Computed values of minimum direct gaps for crystals of two elements

The following table holds calculated minimum direct gaps for 15 crystals of two elements. The calculations used WC and were run in Quantum ESPRESSO. Relaxation of the crystal structures had been done with PBE before the present calculations. Only the mean atomic mass comes from the formula. It is not an outcome of the calculations.

```
crystal    structure  mean atomic mass (u)  minimum direct gap (eV)
SiO2          P3_221                 20.03                    5.936
SiO2          C222_1                 20.03                    5.629
Si3N4         P6_3/m                 20.04                    4.314
BP       zinc blende                 20.89                    3.378
AlP      zinc blende                 28.98                    2.934
Ga2O3           Ia-3                 37.49                    2.213
ZrO2          Pca2_1                 41.07                    3.923
Ga2S3             Cc                 47.13                    1.550
SnO2          rutile                 50.24                    0.481
SiGe        wurtzite                 50.36                    0.333
PtF4            Fdd2                 54.21                    1.210
WO3           P4/nmm                 57.96                    0.563
TiGe     zinc blende                 60.25                    0.216
RuSi           P2_13                 64.58                    0.319
Au2O3           Fdd2                 88.39                    1.075
```

Crystals with a higher mean atomic mass tend to have a smaller minimum direct gap, though not without exception. Au2O3 and SiGe go against this tendency: Au2O3 has the higher mean atomic mass of the two (88.39 u against 50.36 u), yet its minimum direct gap, 1.075 eV, is larger than that of SiGe, 0.333 eV. The minimum direct gap ranges from 0.216 eV for TiGe to 5.936 eV for SiO2 (P3_221).